Computed values of maximum gap near the Fermi level, distance to the site's neighbours, substitution energy and change in volume per atom for scandium-doped crystals

The following values of maximum gap near the Fermi level, distance to the site's neighbours, substitution energy and change in volume per atom were obtained from PBE calculations in Quantum ESPRESSO for 10 scandium-doped crystals.

```json
[
  {"crystal": "Zr3HfO8", "crystal structure": "Amm2", "defect": "Sc-doped, cell of 24 atoms", "max. gap near the Fermi level (eV)": 4.12, "mean distance to neighbours (Å)": 2.0988, "substitution energy (eV)": 2.62, "change in volume (%)": -0.11},
  {"crystal": "Y2O3", "crystal structure": "Ia-3", "defect": "Sc-doped, cell of 40 atoms", "max. gap near the Fermi level (eV)": 4.11, "mean distance to neighbours (Å)": 2.1821, "substitution energy (eV)": 0.31, "change in volume (%)": -1.31},
  {"crystal": "ZrHfO4", "crystal structure": "Cmmm", "defect": "Sc-doped, cell of 24 atoms", "max. gap near the Fermi level (eV)": 3.70, "mean distance to neighbours (Å)": 2.1342, "substitution energy (eV)": 2.72, "change in volume (%)": 0.23},
  {"crystal": "ZrHf2TiO8", "crystal structure": "I-42m", "defect": "Sc-doped, cell of 48 atoms", "max. gap near the Fermi level (eV)": 3.34, "mean distance to neighbours (Å)": 2.2470, "substitution energy (eV)": 2.56, "change in volume (%)": -0.03},
  {"crystal": "Al2GaInO6", "crystal structure": "R3", "defect": "Sc-doped, cell of 40 atoms", "max. gap near the Fermi level (eV)": 3.12, "mean distance to neighbours (Å)": 2.0991, "substitution energy (eV)": -4.00, "change in volume (%)": 1.24},
  {"crystal": "Sr2ZrTiO6", "crystal structure": "I4/m", "defect": "Sc-doped, cell of 40 atoms", "max. gap near the Fermi level (eV)": 2.70, "mean distance to neighbours (Å)": 2.0907, "substitution energy (eV)": 1.69, "change in volume (%)": 1.79},
  {"crystal": "Ba2HfTiO6", "crystal structure": "P4/mmm", "defect": "Sc-doped, cell of 40 atoms", "max. gap near the Fermi level (eV)": 2.36, "mean distance to neighbours (Å)": 2.1253, "substitution energy (eV)": 1.20, "change in volume (%)": 1.78},
  {"crystal": "TiGeO4", "crystal structure": "P-42_1m", "defect": "Sc-doped, cell of 24 atoms", "max. gap near the Fermi level (eV)": 1.70, "mean distance to neighbours (Å)": 2.0772, "substitution energy (eV)": 1.09, "change in volume (%)": 2.16},
  {"crystal": "CaSnO3", "crystal structure": "cubic perovskite", "defect": "Sc-doped, cell of 40 atoms", "max. gap near the Fermi level (eV)": 1.36, "mean distance to neighbours (Å)": 2.8113, "substitution energy (eV)": 2.38, "change in volume (%)": 0.68},
  {"crystal": "TiSiC2", "crystal structure": "P3m1", "defect": "Sc-doped, cell of 36 atoms", "max. gap near the Fermi level (eV)": 0.73, "mean distance to neighbours (Å)": 2.1824, "substitution energy (eV)": 1.25, "change in volume (%)": 1.09}
]
```

The maximum gap near the Fermi level broadly runs against the change in volume per atom: where the change in volume per atom is larger, the maximum gap near the Fermi level is mostly smaller. One exception concerns Sc-doped Sr2ZrTiO6 and Sc-doped CaSnO3. The change in volume per atom is larger for Sc-doped Sr2ZrTiO6 (1.79 %) than for Sc-doped CaSnO3 (0.68 %), while the maximum gap near the Fermi level of Sc-doped Sr2ZrTiO6, at 2.70 eV, is larger than that of Sc-doped CaSnO3, at 1.36 eV. Similarly, Sc-doped Ba2HfTiO6 and Sc-doped TiSiC2 do not conform. The change in volume per atom of Sc-doped Ba2HfTiO6, 1.78 %, is larger than the 1.09 % of Sc-doped TiSiC2. Even so, the maximum gap near the Fermi level of Sc-doped Ba2HfTiO6 (2.36 eV) is larger than that of Sc-doped TiSiC2 (0.73 eV).